## Calculated electron affinity and band gap of films with (010) faces

Listed below are 10 films with (010) faces together with their electron affinity and band gap. These values were obtained from calculations with PBE+D3(BJ) performed in GPAW 26.7.0. The atomic positions and cell shapes were taken from an earlier relaxation with PBE.

| crystal | crystal structure | film | electron affinity (eV) | band gap (eV) |
|---|---|---|---|---|
| ZnBe3O4(010) | Amm2 | 17.0 Å | 4.048 | 2.49 |
| NaBiS2(010) | Fdd2 | 8.8 Å | 3.783 | 1.22 |
| ZnSiN2(010) | Pna2_1 | 9.5 Å | 3.628 | 2.42 |
| Ga6As5P(010) | Cm | 6.1 Å | 4.708 | 0.40 |
| Li2AgBr3(010) | C2/m | 18.0 Å | 3.303 | 2.44 |
| GeSnO4(010) | P2_1/c | 9.4 Å | 6.468 | 1.50 |
| Al2O3(010) | Pnnm | 14.6 Å | 4.165 | 3.22 |
| Cu2ICl(010) | Pmc2_1 | 14.0 Å | 3.610 | 0.95 |
| SnSiO4(010) | Cmmm | 9.8 Å | 5.714 | 1.15 |
| Ge2N2O(010) | Cmc2_1 | 8.8 Å | 4.709 | 1.72 |

For these crystals, the band gap was not a useful guide to the electron affinity, as the two showed no clear relation. The electron affinity was largest for GeSnO4(010), at 6.468 eV, and smallest for Li2AgBr3(010), at 3.303 eV.